### Summary of band gap and effective electron mass for single layers that contain sulfur

The table lists the band gap and effective electron mass of 18 single layers that contain sulfur, calculated with GLLB-SC in GPAW 26.7.0. The geometries used here came from an earlier relaxation with r2SCAN.

| crystal | band gap (eV) | electron mass (mₑ) |
|---|---|---|
| WMo3Se2S6 | 2.2 | 0.41 |
| Pb2TeS | 2.0 | 0.28 |
| Ga8TeSe3S4 | 3.1 | 0.35 |
| PdS2 | 1.9 | 0.61 |
| PtSnSe3S | 1.5 | 0.49 |
| W3MoSe6S2 | 2.1 | 0.37 |
| PtTeS | 1.3 | 0.96 |
| Al8Te4Se3S | 2.6 | 0.52 |
| ZrHf3Se6S2 | 1.5 | 0.39 |
| Pt4Te4SeS3 | 1.3 | 1.12 |
| Pt2Te2SeS | 1.3 | 1.41 |
| In4Se3S | 2.7 | 0.23 |
| Ga4Se3S | 3.3 | 0.25 |
| WMoSe2S2 | 2.1 | 0.38 |
| Al4Te2SeS | 2.5 | 0.52 |
| Mo4Te3Se4S | 1.8 | 0.59 |
| W2SeS3 | 2.3 | 0.31 |
| ScBiSb2S6 | 2.1 | 0.30 |

As a tendency, crystals with a larger band gap showed a smaller effective electron mass. One exception was Al8Te4Se3S: its band gap was larger than that of Pb2TeS (2.6 eV against 2.0 eV), yet its effective electron mass was larger (0.52 mₑ against 0.28 mₑ).

Taken as a group, the 4 crystals that contain platinum averaged 0.99 mₑ in effective electron mass, the remaining ones 0.39 mₑ. Of all entries, the effective electron mass was largest for Pt2Te2SeS (1.41 mₑ) and smallest for In4Se3S (0.23 mₑ).